**Density of states near the Fermi level, surface energy and work function of films with (001) faces**

Here you find 6 films with (001) faces with their density of states near the Fermi level, surface energy and work function, all calculated with PBE using CP2K 2026.2.

\begin{tabular}{lrrrrr}
\hline
crystal & crystal structure & film & DOS within 0.2 eV of the Fermi level (states/eV per atom) & surface energy (J/m²) & work function (eV) \\
\hline
Ni3Ag2Sn2(001) & C2/m & 15.2 Å & 0.7 & 1.0 & 4.2 \\
Mo(001) & bcc & 7.9 Å & 1.4 & 3.4 & 4.0 \\
Zr2HfN3(001) & Immm & 19.4 Å & 0.4 & 2.6 & 2.7 \\
NiIrGe(001) & P4/nmm & 6.1 Å & 1.3 & 1.4 & 4.8 \\
Ti3CN2(001) & Immm & 4.5 Å & 0.3 & 2.8 & 3.2 \\
TiCu(001) & P4/nmm & 11.9 Å & 1.2 & 2.6 & 3.6 \\
\hline
\end{tabular}

I see a tendency for work function and density of states near the Fermi level to go up together, with some exceptions. Not every pair fits. The density of states near the Fermi level of Ni3Ag2Sn2(001) is lower than that of Mo(001) (0.7 states/eV per atom against 1.4 states/eV per atom), although the work function of Ni3Ag2Sn2(001) is larger (4.2 eV against 4.0 eV). The work function ranges from 2.7 eV for Zr2HfN3(001) up to 4.8 eV for NiIrGe(001).